Listed below are 8 point defects in crystals that contain yttrium with their outward shift of the neighbours, maximum shift of a host atom and gap between filled and empty levels, as computed with r2SCAN in the unnamed code.

```
crystal	crystal structure	defect	mean outward shift of neighbours (Å)	max. shift of a host atom (Å)	gap between filled and empty levels (eV)
LaYAl2O6	Imm2	O vacancy (site 2 of 3), cell of 59 atoms	0.01	0.05	1.89
YScInN3	P3m1	Sc-on-In antisite, cell of 24 atoms	-0.04	0.05	1.33
LaYTa2O8	C2	Y-on-Ta antisite (site 1 of 2), cell of 24 atoms	0.27	0.34	0.35
YSiTe3	–	Y vacancy, sheet, cell of 39 atoms	0.01	0.12	0.00
LaYNb2O8	C2	O vacancy (site 1 of 4), cell of 23 atoms	0.01	0.17	1.17
YGaO3	R32	O vacancy (next to 2 Ga and 2 Y), cell of 39 atoms	-0.10	0.68	2.22
YAlO3	R32	Y vacancy, cell of 39 atoms	0.19	0.75	0.58
YSc3AlN5	R3m	N vacancy (site 3 of 5), cell of 29 atoms	0.12	0.15	0.00
```

Among the crystals, the 5 that contain oxygen average 1.24 eV in gap between filled and empty levels, against 0.44 eV for the remainder. The gap between filled and empty levels tends to fall as the outward shift of the neighbours rises across the table. Although the Y vacancy in YAlO3 has a larger outward shift of the neighbours than the Y vacancy in YSiTe3 (0.19 Å and 0.01 Å), its gap between filled and empty levels of 0.58 eV is larger than the 0.00 eV of the Y vacancy in YSiTe3.